## A table of calculated Poisson's ratio, refractive index and volume per atom for crystals that contain germanium

For 7 crystals that contain germanium, the Poisson's ratio, refractive index and volume per atom were computed at the r2SCAN level with the unnamed plane-wave code. The values are given in the table.

| crystal | structure | Poisson's ratio | long-wavelength refractive index | volume per atom (Å³) |
|---|---|---|---|---|
| Ge2SnN4 | P2_1/m | 0.341 | 2.278 | 13.7 |
| Ge3N4 | P6_3/m | 0.307 | 2.185 | 12.3 |
| Ge2SnN4 | I-42d | 0.288 | 2.417 | 12.4 |
| SiGe5N8 | I-4 | 0.270 | 2.264 | 11.0 |
| Si5GeN8 | I-4 | 0.255 | 2.125 | 9.8 |
| GeO2 | rutile | 0.253 | 2.002 | 9.3 |
| ZnGeP2 | I-42d | 0.231 | 3.248 | 19.9 |

Among these crystals, the Poisson's ratio was highest for Ge2SnN4 (P2_1/m), with 0.341, and lowest for ZnGeP2, with 0.231. No clear relation between the Poisson's ratio and the volume per atom was found in this table.